### Calculated change in volume per atom and substitution energy for gallium-doped crystals

Using SevenNet 0.13.0 at the SevenNet-0 level, we computed the change in volume per atom and substitution energy of 11 gallium-doped crystals. The table collects these results.

| crystal | crystal structure | defect | change in volume (%) | substitution energy (eV) |
|---|---|---|---|---|
| Cr2AlC | P6_3/mmc | Ga-doped, cell of 32 atoms | −0.045 | 0.2 |
| ZnInAsSe | R3m | Ga-doped, cell of 28 atoms | 0.509 | 0.4 |
| Zn2SiO4 | I-42d | Ga-doped, cell of 28 atoms | 0.211 | 0.4 |
| Zn3Hg2Se3S2 | R3m | Ga-doped, cell of 30 atoms | −1.109 | −1.2 |
| Ge2SiN4 | Imma | Ga-doped, cell of 28 atoms | 2.171 | 2.8 |
| RhSn2 | I4/mcm | Ga-doped, cell of 24 atoms | −1.248 | −0.1 |
| HfNi2Si2 | I4/mmm | Ga-doped, cell of 25 atoms | 0.891 | 0.9 |
| InAuSb2 | P3m1 | Ga-doped, cell of 36 atoms | 0.172 | −0.4 |
| LiTaGeO5 | C2/c | Ga-doped, cell of 32 atoms | 0.817 | 0.9 |
| HfCoNiSi2 | C2/m | Ga-doped, cell of 30 atoms | 0.627 | 1.1 |
| MgCdS2 | R-3m | Ga-doped, cell of 28 atoms | −0.902 | 0.5 |

The change in volume per atom is largest for Ga-doped Ge2SiN4, at 2.171 %, and smallest for Ga-doped RhSn2, at −1.248 %. In most cases, the crystal with the higher substitution energy also has the larger change in volume per atom. A counterexample is found in Ga-doped MgCdS2 and Ga-doped InAuSb2: 0.5 eV against −0.4 eV in substitution energy, so Ga-doped MgCdS2 has the higher substitution energy, but −0.902 % against 0.172 % in change in volume per atom, so its change in volume per atom is smaller. Averaged over the 4 crystals that contain silicon, the change in volume per atom is 0.975 %. For the remaining crystals the average is −0.258 %.

The defect energies are for neutral defects, with atoms exchanged with the pure elements.